**Gap between filled and empty levels and outward shift of the neighbours calculated for point defects in crystals that contain yttrium**

All values of gap between filled and empty levels and outward shift of the neighbours in this table come from PBEsol calculations performed with VASP on 14 point defects in crystals that contain yttrium.

| crystal | crystal structure | defect | gap between filled and empty levels (eV) | mean outward shift of neighbours (Å) |
|---|---|---|---|---|
| LaYAl2O6 | R32 | Al-on-La antisite, cell of 40 atoms | 4.25 | -0.49 |
| YScSi2O7 | C2 | O vacancy (site 1 of 4), cell of 32 atoms | 2.81 | -0.11 |
| YScInN3 | Imm2 | Sc-on-Y antisite, cell of 30 atoms | 1.11 | -0.07 |
| La2LuY3O9 | P3m1 | O vacancy (site 6 of 9), cell of 44 atoms | 0.91 | 0.03 |
| Y2ScInN4 | R3m | Sc-on-Y antisite (site 2 of 2), cell of 32 atoms | 0.76 | -0.06 |
| Y2ScAlO6 | P-6m2 | O vacancy (next to 3 Sc), cell of 29 atoms | 0.71 | 0.02 |
| YSc2InN4 | I-4m2 | Y-on-Sc antisite (site 1 of 2), cell of 32 atoms | 0.67 | 0.07 |
| YGaN2 | P-4m2 | Y vacancy, cell of 31 atoms | 0.07 | 0.15 |
| Y3TlC | Pm-3m | Y-on-Tl antisite, cell of 40 atoms | 0.00 | 0.06 |
| YScN2 | P4/mmm | N vacancy (next to 2 Sc and 4 Y), cell of 31 atoms | 0.00 | 0.07 |
| YSc2N3 | P2/m | N vacancy (site 3 of 4), cell of 23 atoms | 0.00 | 0.07 |
| LaYNb2O8 | C2 | Y-on-Nb antisite (site 1 of 2), cell of 24 atoms | 0.00 | 0.27 |
| YScIn2N4 | Pmm2 | N vacancy (site 3 of 4), cell of 31 atoms | 0.00 | 0.04 |
| YSc2In2N5 | Cm | N vacancy (next to 3 In and 3 Sc), cell of 29 atoms | 0.00 | 0.05 |

Crystals with a larger outward shift of the neighbours tend to have a smaller gap between filled and empty levels. This does not hold for the Y-on-Sc antisite in YSc2InN4 compared with the N vacancy in YScIn2N4. With a larger outward shift of the neighbours, 0.07 Å versus 0.04 Å, the Y-on-Sc antisite in YSc2InN4 nonetheless has a larger gap between filled and empty levels, 0.67 eV versus 0.00 eV. The Y vacancy in YGaN2 and the Y-on-Tl antisite in Y3TlC provide a further exception: with 0.15 Å, the outward shift of the neighbours of the Y vacancy in YGaN2 is larger than the 0.06 Å of the Y-on-Tl antisite in Y3TlC, while the gap between filled and empty levels of the Y vacancy in YGaN2, at 0.07 eV, is larger than that of the Y-on-Tl antisite in Y3TlC (0.00 eV).